### Point defects in crystals that contain cadmium and their change in volume per atom, substitution energy and distance to the site's neighbours

Each row is one of 11 point defects in crystals that contain cadmium, and the columns give its change in volume per atom, substitution energy and distance to the site's neighbours as calculated with r2SCAN using the unnamed code.

```
crystal        crystal structure                      defect  change in volume (%)  substitution energy (eV)  mean distance to neighbours (Å)
CdHg2Te3                    P3m1   I-doped, cell of 24 atoms                 2.628                     0.177                            3.191
Cd3Hg3Te4Se2                  Cm   I-doped, cell of 24 atoms                 4.270                     0.556                            3.155
CaCdBiF                   P4/nmm  Se-doped, cell of 32 atoms                 1.045                    -1.254                            3.003
NaCdSb                      Pnma  In-doped, cell of 24 atoms                 0.708                     0.546                            2.944
ZnCd6Se3S4                   R3m  Sb-doped, cell of 42 atoms                 1.593                     2.796                            2.764
Cd3SeS2                     P3m1  As-doped, cell of 24 atoms                 0.958                     2.429                            2.611
MnCdSe2                       Cm   S-doped, cell of 32 atoms                -0.856                    -0.210                            2.515
ZnCdO2                      R-3m  Au-doped, cell of 28 atoms                 0.874                     3.702                            2.382
ZnCd2Hg3Te3S3                 Cm   P-doped, cell of 36 atoms                -0.415                     1.300                            2.312
CdSe                    wurtzite   C-doped, cell of 36 atoms                -2.581                     6.463                            2.305
CdSnO3                       R-3   N-doped, cell of 40 atoms                 0.491                     4.798                            2.158
```

- Among these crystals, Se-doped CaCdBiF has the lowest substitution energy (-1.254 eV) and C-doped CdSe the highest (6.463 eV).
- Where the substitution energy is higher, the distance to the site's neighbours is usually smaller.
- Not every pair follows this. For I-doped Cd3Hg3Te4Se2 and S-doped MnCdSe2 the substitution energy is 0.556 eV and -0.210 eV, and the distance to the site's neighbours is 3.155 Å and 2.515 Å, so I-doped Cd3Hg3Te4Se2 has the higher substitution energy but the larger distance to the site's neighbours.

The defect energies are for neutral defects, with atoms exchanged with the pure elements.